Computed bulk modulus and lattice parameter c for crystals of space group I4/mmm

I calculated the bulk modulus and lattice parameter c of 6 crystals of space group I4/mmm with r2SCAN, using the unnamed plane-wave code, and collect the results in the table below. The mean atomic mass column requires no calculation, as it is determined by the formula of each crystal.

\begin{tabular}{lrrr}
\hline
crystal & mean atomic mass (u) & bulk modulus (GPa) & c (Å) \\
\hline
BaAl4 & 49 & 54 & 11.329 \\
Ge3Si & 61 & 62 & 10.286 \\
GdAg2 & 124 & 78 & 9.345 \\
TiAl3 & 32 & 116 & 8.555 \\
Al3V & 33 & 132 & 8.240 \\
NbAl3 & 43 & 136 & 8.578 \\
\hline
\end{tabular}

As a rule, though not without exception, a crystal with a larger lattice parameter c has a lower bulk modulus here. An exception is NbAl3: its lattice parameter c of 8.578 Å is larger than that of TiAl3 (8.555 Å), but its bulk modulus is higher, 136 GPa compared with 116 GPa. I find the highest bulk modulus for NbAl3 (136 GPa) and the lowest bulk modulus for BaAl4 (54 GPa).